Survey of effective hole mass, minimum direct gap and effective electron mass across crystals of space group P3m1

For 14 crystals of space group P3m1, the effective hole mass, minimum direct gap and effective electron mass were calculated with LDA using FLEUR, and the results are collected in the table below. Structural relaxation was carried out separately, with PBE+D3(BJ), before the present calculations were run.

```
crystal,hole mass (mₑ),minimum direct gap (eV),electron mass (mₑ)
Mo2SeS3,0.8,1.3,0.55
Mg2IBr3,0.6,2.7,0.27
ZrHfSn2S8,0.8,1.4,0.58
Hf2SeS3,0.3,1.2,0.51
YAlO3,1.3,3.0,0.38
Zr2SeS3,0.3,0.9,0.60
Ga3InSe2S2,0.2,0.7,0.11
GaInS2,0.2,0.7,0.14
Sn3SeS5,0.5,1.0,0.34
Hf2Sn2SeS7,0.5,1.0,0.42
Sn3Se5S,0.6,0.7,0.26
In4SeS3,0.2,0.4,0.09
ZrSeS,0.3,1.1,0.49
LaAlTe3,0.5,0.5,0.17
```

Taken as a whole, the table suggests that a larger effective hole mass usually accompanies a larger minimum direct gap. One departure from the trend involves Hf2SeS3 and Sn3Se5S. The minimum direct gap is 1.2 eV for Hf2SeS3 and 0.7 eV for Sn3Se5S, whereas the effective hole mass is 0.3 mₑ and 0.6 mₑ respectively, so the effective hole mass of Hf2SeS3 is smaller despite its larger minimum direct gap. Likewise, Zr2SeS3 has a larger minimum direct gap than LaAlTe3 (0.9 eV and 0.5 eV respectively), whereas its effective hole mass, at 0.3 mₑ, is smaller than that of LaAlTe3, at 0.5 mₑ.